**Calculated surface energy and mean nearest-neighbour distance of films with (11-20) faces**

The table below lists the surface energy and mean nearest-neighbour distance of 11 films with (11-20) faces, as calculated with PET-MAD-S 1.6 in UPET 0.3.1.

```
crystal           crystal structure    film  surface energy (J/m²)  mean nearest-neighbour distance (Å)
HfTiN2(11-20)                 P-6m2   9.0 Å                   2.79                               2.0954
HgCdTe2(11-20)                  R3m   7.1 Å                   0.26                               2.7906
Cd2SeS(11-20)                  P3m1   4.2 Å                   0.33                               2.4936
CdPbSeS(11-20)                 P3m1   6.1 Å                   0.37                               2.6015
MgZn2CdS4(11-20)               P3m1   6.0 Å                   0.52                               2.3187
LuYO3(11-20)               P6_3/mmc   7.3 Å                   1.42                               2.1214
VMoN2(11-20)                  P-6m2   7.1 Å                   2.90                               2.0330
ScInTe2(11-20)                 R-3m  10.4 Å                   0.47                               2.9450
Hg3TeS2(11-20)                 P3m1   6.6 Å                   0.20                               2.5654
Al2BAs3(11-20)                 P3m1   7.6 Å                   0.70                               2.2395
LiCuBrCl(11-20)                P3m1   9.7 Å                   0.12                               2.3146
```

On the whole, where the mean nearest-neighbour distance was larger, the surface energy was lower. This tendency did not hold for ScInTe2(11-20) and LiCuBrCl(11-20). Although ScInTe2(11-20) had the larger mean nearest-neighbour distance (2.9450 Å against 2.3146 Å), its surface energy of 0.47 J/m² was higher than the 0.12 J/m² of LiCuBrCl(11-20).